The maximum gap near the Fermi level, maximum shift of a host atom and defect formation energy given here for 16 sulfur vacancies were obtained by calculation, with PBE as the method and VASP 6.6.1 as the code.

| crystal | crystal structure | defect | max. gap near the Fermi level (eV) | max. shift of a host atom (Å) | defect formation energy (eV) |
|---|---|---|---|---|---|
| CsLiSO4 | P6_3 | S vacancy, cell of 27 atoms | 2.462 | 0.45 | 13.496 |
| LiAuS | Fddd | S vacancy, cell of 23 atoms | 1.732 | 0.50 | 2.026 |
| ZnGa4HgS8 | C2 | S vacancy (site 2 of 4), cell of 27 atoms | 1.580 | 0.44 | 2.508 |
| Zn6SeS5 | P3m1 | S vacancy (site 5 of 5), cell of 35 atoms | 1.531 | 0.53 | 3.561 |
| Zn3Cd2S5 | R3m | S vacancy (site 5 of 5), cell of 29 atoms | 1.325 | 0.71 | 3.414 |
| Sr2SeS | P4/nmm | S vacancy (site 1 of 2), cell of 31 atoms | 1.275 | 0.03 | 4.691 |
| WSeS | – | S vacancy, sheet, cell of 35 atoms | 1.228 | 0.10 | 3.037 |
| Mg4Te3S | P-4m2 | S vacancy, +0.75% biaxial strain in the (001) plane, cell of 31 atoms | 1.178 | 0.18 | 4.165 |
| Zn2Hg2SeS3 | Pmm2 | S vacancy (site 2 of 2), cell of 31 atoms | 1.069 | 0.72 | 1.296 |
| MgCd5Te3S3 | Pm | S vacancy (next to 2 Cd and 2 Mg), cell of 23 atoms | 0.973 | 0.75 | 2.963 |
| Zn4CdSeS4 | R3m | S vacancy (site 1 of 4), cell of 29 atoms | 0.951 | 0.62 | 3.505 |
| Zr2HfGeS8 | P-42m | S vacancy (3-fold site), cell of 23 atoms | 0.914 | 1.05 | 1.344 |
| Ag3SbS3 | R3c | S vacancy, cell of 27 atoms | 0.908 | 0.91 | 1.520 |
| Cd2HgS3 | P3m1 | S vacancy (next to 4 Cd), −1% biaxial strain in the (0001) plane, cell of 23 atoms | 0.718 | 0.70 | 2.674 |
| Mg4TeSeS2 | Cmmm | S vacancy, cell of 31 atoms | 0.678 | 0.22 | 3.961 |
| Cd5HgSe4S2 | P3m1 | S vacancy (next to 4 Cd), cell of 35 atoms | 0.391 | 0.75 | 2.505 |

In general, a larger maximum shift of a host atom goes along with a lower defect formation energy in these crystals, with some exceptions. The comparison between the S vacancy in CsLiSO4 and the S vacancy in WSeS departs from this pattern, since the S vacancy in CsLiSO4 has the larger maximum shift of a host atom, 0.45 Å against 0.10 Å, while its defect formation energy is higher, 13.496 eV against 3.037 eV. The workflow considers neutral defects only, with energies for atoms taken from or given to the pure elements.